For 17 crystals that contain oxygen, we report the density and net spin moment per atom as obtained from calculations with r2SCAN, run in VASP 6.6.1. The column with the mean atomic mass is taken from the formula of each crystal rather than from the calculations.

```
crystal	density (g/cm³)	net moment per atom (μB)	mean atomic mass (u)
MgFe4NiO8 (R3m)	4.8	1.571	31.03
AlFe2O4 (Imma)	4.7	1.286	28.95
TaFeO4 (Cmmm)	7.5	0.833	50.13
Sr2MnO3 (C2/c)	4.9	0.833	46.36
Ti2FeNiO6 (R3)	5.0	0.600	30.63
HfTiNi2O6 (R3)	6.9	0.400	43.97
Zr2VWO8 (Cmmm)	6.2	0.250	45.44
Zn2Co3O8 (P6_3mc)	5.7	0.231	33.50
TiTaO4 (P-42_1m)	7.1	0.167	48.80
TiVO4 (P2_1/c)	4.4	0.167	27.13
Sc2AlRuO6 (R-3)	4.9	0.100	31.40
VW3O8 (Cmmm)	9.2	0.086	60.87
HfTi2VO8 (P-4m2)	5.3	0.083	37.76
Ti3VO8 (Immm)	4.3	0.083	26.88
NaCrO2 (C2/m)	4.4	0.000	26.75
CrW2O9 (P4/mmm)	5.9	0.000	46.97
La2FeO4 (Fmmm)	6.8	0.000	56.81
```

Splitting the table into the 5 crystals that contain iron and all others gives mean net spin moments per atom of 0.858 μB and 0.200 μB, respectively. No clear trend connects the net spin moment per atom with the mean atomic mass here.